Band gaps of crystals of space group R3

This table holds the band gaps that I calculated for 10 crystals of space group R3. The calculations were done with TPSS in VASP. Before these calculations, I had relaxed the crystal structures with PBEsol. I did not calculate the mean atomic mass. It is taken from the formula of each crystal.

```
crystal    band gap (eV)  mean atomic mass (u)
Si7Ge              0.000                 33.65
Co3RuSi4           0.000                 48.78
Fe3RuSn4           0.000                 92.93
Fe3RuPb4           0.000                137.18
SrSiSb             0.000                 79.16
AlGaIn2S6          1.238                 51.87
LiNbO3             2.518                 29.57
Zr3Si3N8           2.554                 33.57
Li2TaNbO6          3.623                 38.37
Al3GaO6            4.966                 24.67
```

In most cases a higher mean atomic mass goes along with a smaller band gap. An exception is AlGaIn2S6: its mean atomic mass (51.87 u) is higher than that of Si7Ge (33.65 u), yet its band gap (1.238 eV) is larger than that of Si7Ge (0.000 eV). Likewise, Li2TaNbO6 does not follow the tendency when compared with LiNbO3. With 38.37 u it has the higher mean atomic mass (against 29.57 u for LiNbO3), while its band gap is larger than that of LiNbO3, at 3.623 eV versus 2.518 eV. I obtain almost equal mean atomic masses for Si7Ge and Zr3Si3N8, 33.65 u and 33.57 u, yet a band gap of 0.000 eV for Si7Ge and 2.554 eV for Zr3Si3N8.